# Films with (110) faces compared by surface energy and mean nearest-neighbour distance

The table below lists the calculated surface energy and mean nearest-neighbour distance of 11 films with (110) faces. All values were obtained with PET-OMat-S in UPET 0.3.1.

| crystal | crystal structure | film | surface energy (J/m²) | mean nearest-neighbour distance (Å) |
|---|---|---|---|---|
| Pb2TeS(110) | P4/mmm | 6.3 Å | 0.048 | 2.866 |
| SrCaN(110) | P2/m | 6.3 Å | 0.378 | 2.378 |
| InAs(110) | zinc blende | 15.1 Å | 0.450 | 2.666 |
| Al(110) | fcc | 12.8 Å | 0.923 | 2.794 |
| LiAl2Ni(110) | Heusler | 4.2 Å | 1.099 | 2.488 |
| Mg2SbN3(110) | Cmc2_1 | 10.2 Å | 1.498 | 2.008 |
| NiCu2(110) | Immm | 10.2 Å | 1.632 | 2.486 |
| TiMnRhGe(110) | F-43m | 6.3 Å | 1.775 | 2.535 |
| VAlCo2(110) | Heusler | 4.0 Å | 2.138 | 2.344 |
| NbMo(110) | CsCl type | 6.8 Å | 2.557 | 2.739 |
| Mn(110) | fcc | 16.1 Å | 2.766 | 2.504 |

Of all the entries, Pb2TeS(110) shows the largest mean nearest-neighbour distance and Mg2SbN3(110) the smallest: 2.866 Å against 2.008 Å. Within this set, surface energy and mean nearest-neighbour distance vary without an evident link.